The 10 films with (11-20) faces that contain oxygen in the table below were calculated with PBEsol in the unnamed code, and for each we give the band gap and maximum atomic spin moment.

```
crystal           crystal structure                    film  band gap (eV)  max. spin moment of an atom (μB)
GdScO3(11-20)                     –  7 Å, Sc at the surface           2.65                              6.81
LaGdO3(11-20)                     –  7 Å, La at the surface           2.52                              6.84
GdGaO3(11-20)                     –  7 Å, Ga at the surface           1.57                              6.77
CaFeSO(11-20)                P6_3mc                   3.7 Å           0.37                              2.78
CoAs2O6(11-20)                P-31m                   4.8 Å           0.24                              2.43
LiFeO2(11-20)                  R-3m                   8.4 Å           0.00                              3.15
TiAlO3(11-20)                   R3c                   9.9 Å           0.00                              0.75
MgZnCuO3(11-20)                P3m1                   9.6 Å           0.00                              0.50
La2CoCuO6(11-20)                R-3                   5.5 Å           0.00                              1.84
Mn2ZnO6(11-20)                P-31m                   9.6 Å           0.00                              2.17
```

The maximum atomic spin moment is largest for LaGdO3(11-20) (6.84 μB) and smallest for MgZnCuO3(11-20) (0.50 μB). The band gap and the maximum atomic spin moment largely go together in this set: a larger band gap usually comes with a larger maximum atomic spin moment. The trend does not hold for CoAs2O6(11-20) and LiFeO2(11-20). Although the band gap of CoAs2O6(11-20) is larger (0.24 eV versus 0.00 eV), its maximum atomic spin moment (2.43 μB) is smaller than that of LiFeO2(11-20) (3.15 μB). Splitting the table, we find a mean maximum atomic spin moment of 6.81 μB for the 3 crystals that contain gadolinium and of 1.95 μB for all others.